**Table: band gap, volume per atom, density of states near the Fermi level and formation energy for crystals that contain phosphorus**

All values below come from PBE calculations in VASP 6.6.1 and give the band gap, volume per atom, density of states near the Fermi level and formation energy of 6 crystals that contain phosphorus.

| crystal | band gap (eV) | volume per atom (Å³) | DOS within 0.2 eV of the Fermi level (states/eV per atom) | formation energy (eV/atom) |
|---|---|---|---|---|
| Al2Ni3P (R-3m) | 0.00 | 12.2 | 0.4 | −0.5005 |
| VMo3P4 (Pmm2) | 0.00 | 14.3 | 0.6 | −0.7212 |
| InB2P3 (P3m1) | 0.00 | 16.2 | 0.2 | −0.0633 |
| AsP4 (I4/mmm) | 0.00 | 17.9 | 0.4 | 0.3930 |
| InAuP2 (P-4m2) | 0.00 | 23.1 | 0.2 | 0.0569 |
| Cd3Hg3P4 (P-42m) | 0.00 | 25.2 | 0.3 | 0.3055 |

A higher formation energy mostly goes with a larger volume per atom. Compare Al2Ni3P with VMo3P4: the formation energy of Al2Ni3P is higher at −0.5005 eV/atom (against −0.7212 eV/atom), but its volume per atom of 12.2 Å³ is smaller than the 14.3 Å³ of VMo3P4. The volume per atom ranges from 12.2 Å³ for Al2Ni3P to 25.2 Å³ for Cd3Hg3P4. PBE usually underestimates band gaps compared with measurement. Volumes from PBE tend to run slightly above measured values. Densities therefore come out slightly low.